## Calculated density of states near the Fermi level and work function for single layers that contain selenium

We start from 6 single layers that contain selenium. For each of them the table gives the density of states near the Fermi level and work function, calculated at the optB88-vdW level with VASP 6.6.1. Before the calculations, all structures were relaxed with a different method, PBE+D3(BJ).

```
crystal  DOS within 0.2 eV of the Fermi level (states/eV per atom)  work function (eV)
TaSe2                                                         0.62                 4.9
HfTaSe4                                                       0.38                 5.0
VSe2                                                          0.60                 5.2
TaSnSe4                                                       0.43                 5.5
TiSnSe4                                                       0.21                 5.9
ZrSnSe4                                                       0.22                 6.0
```

Compare the work function with the density of states near the Fermi level: where the first is larger, the second is usually lower. Compare VSe2 with HfTaSe4. Although VSe2 has the larger work function of the two (5.2 eV against 5.0 eV), its density of states near the Fermi level of 0.60 states/eV per atom is higher than the 0.38 states/eV per atom of HfTaSe4. No crystal in the table exceeds ZrSnSe4 in work function (6.0 eV), and none falls below TaSe2 (4.9 eV). If we take only the 3 crystals that contain tin, we find a mean work function of 5.8 eV, compared with 5.0 eV for all others.